# Crystals of space group P-6m2 that contain selenium: lattice parameter a, shear modulus and elastic constant C12

For 6 crystals of space group P-6m2 that contain selenium we calculated the lattice parameter a, shear modulus and elastic constant C12 with PBE+D3(BJ) in GPAW. The values are set out in the following table.

| crystal | a (Å) | shear modulus (GPa) | C12 (GPa) |
|---|---|---|---|
| WTeSe | 3.38 | 44.3 | 28.6 |
| ReSeS | 3.15 | 31.4 | -3.0 |
| GaSe | 3.78 | 19.6 | 25.8 |
| Ga2TeSe | 3.93 | 17.8 | 21.2 |
| GaInSeS | 3.81 | 16.9 | 24.6 |
| GaInTeSe | 4.05 | 14.7 | 19.0 |

Of the crystals listed, GaInTeSe has the largest lattice parameter a (4.05 Å) and ReSeS the smallest (3.15 Å). Broadly, lattice parameter a and shear modulus move in opposite directions: where the lattice parameter a is larger, the shear modulus is usually lower. This does not hold for every pair. WTeSe has the larger lattice parameter a (3.38 Å against 3.15 Å for ReSeS), yet its shear modulus is higher: 44.3 GPa against 31.4 GPa.